## Defect formation energy, maximum shift of a host atom, gap between filled and empty levels and outward shift of the neighbours for a set of point defects in crystals that contain titanium

Listed below are the defect formation energy, maximum shift of a host atom, gap between filled and empty levels and outward shift of the neighbours of 13 point defects in crystals that contain titanium. None of the values is taken from experiment: each was calculated with r2SCAN, with VASP used for the runs.

| crystal | crystal structure | defect | defect formation energy (eV) | max. shift of a host atom (Å) | gap between filled and empty levels (eV) | mean outward shift of neighbours (Å) |
|---|---|---|---|---|---|---|
| HfTiO4 | P2_1 | Hf vacancy, cell of 23 atoms | 16.1 | 1.03 | 0.593 | 0.30 |
| BaSr2Ti3O9 | P-3m1 | Ti vacancy (site 1 of 2), cell of 29 atoms | 15.9 | 0.23 | 0.000 | 0.18 |
| Ba2SrTi3O9 | Amm2 | Ti vacancy (site 2 of 2), cell of 29 atoms | 15.6 | 0.32 | 0.000 | 0.17 |
| TiSi2GeO8 | Immm | Si vacancy, cell of 35 atoms | 14.6 | 0.38 | 0.030 | 0.16 |
| HfTi4Pb5O15 | Cm | Ti vacancy (site 2 of 4), cell of 24 atoms | 12.4 | 1.31 | 1.471 | 0.27 |
| Ba3Sr5Ti8O24 | P4/mmm | Sr vacancy (site 4 of 4), cell of 39 atoms | 9.7 | 0.08 | 0.000 | 0.08 |
| HfTiSi2O8 | P3 | O vacancy (site 3 of 4), cell of 35 atoms | 6.1 | 0.31 | 3.322 | -0.31 |
| ZrTi2GeO8 | Cm | O vacancy (site 3 of 8), cell of 35 atoms | 5.3 | 0.18 | 1.944 | -0.10 |
| ZrTiPt2Sn2 | R3m | Pt-on-Zr antisite, cell of 24 atoms | 4.3 | 0.05 | 0.000 | 0.01 |
| TiSiC2 | P3m1 | C vacancy (site 3 of 6), cell of 35 atoms | 3.6 | 0.45 | 0.000 | 0.18 |
| BaTiSi3O9 | P-6c2 | Ti-on-Si antisite, cell of 28 atoms | -0.1 | 0.23 | 3.728 | 0.17 |
| SrCaTi2O6 | I-42m | Sr-on-Ca antisite, cell of 40 atoms | -0.1 | 0.10 | 2.562 | 0.07 |
| Ti3Al | P6_3/mmc | Al-on-Ti antisite, cell of 24 atoms | -0.6 | 0.06 | 0.000 | 0.00 |

The largest outward shift of the neighbours in the table is found for the Hf vacancy in HfTiO4, at 0.30 Å, and the smallest outward shift of the neighbours for the O vacancy in HfTiSi2O8, at -0.31 Å. The outward shift of the neighbours and the maximum shift of a host atom are seen to rise together in most cases, so that crystals with a larger outward shift of the neighbours tend to show a larger maximum shift of a host atom. If the Sr vacancy in Ba3Sr5Ti8O24 is compared with the O vacancy in HfTiSi2O8, the tendency is seen to be reversed. The outward shift of the neighbours of the Sr vacancy in Ba3Sr5Ti8O24 (0.08 Å) is larger than that of the O vacancy in HfTiSi2O8 (-0.31 Å), whereas its maximum shift of a host atom (0.08 Å) is smaller than that of the O vacancy in HfTiSi2O8 (0.31 Å). The defects considered carry no charge, and the atoms added or removed are exchanged with the pure elements.